This entry holds the minimum direct gap and mean nearest-neighbour distance of 6 crystals of space group P4/mmm that contain bromine, as calculated with r2SCAN+D3(BJ) in GPAW 26.7.0. The mean atomic masses were worked out from the formulas alone. These results say nothing about whether every one of these crystals can actually be made, and some are known only from calculations.

```
crystal	mean atomic mass (u)	minimum direct gap (eV)	mean nearest-neighbour distance (Å)
K2CdH2Br2	50.3	3.33	2.58
K2CaH2Br2	40.0	4.04	2.69
K2SrH2Br2	46.8	3.42	2.82
CsGeI2Br	107.8	0.49	3.10
CsSnI2Br	117.1	0.36	3.25
CsPbI2Br	134.8	1.62	3.31
```

CsPbI2Br has the largest mean nearest-neighbour distance here, at 3.31 Å, and K2CdH2Br2 the smallest, at 2.58 Å. On the whole, the mean atomic mass rises with the mean nearest-neighbour distance: where the mean nearest-neighbour distance is larger, the mean atomic mass is mostly higher too.

The tendency does not hold for K2CaH2Br2 and K2CdH2Br2. Although K2CaH2Br2 has the larger mean nearest-neighbour distance, 2.69 Å compared with 2.58 Å, its mean atomic mass of 40.0 u is lower than the 50.3 u of K2CdH2Br2. The series CsGeI2Br 3.10 Å, CsSnI2Br 3.25 Å, CsPbI2Br 3.31 Å shows the mean nearest-neighbour distance increasing with each step down the group.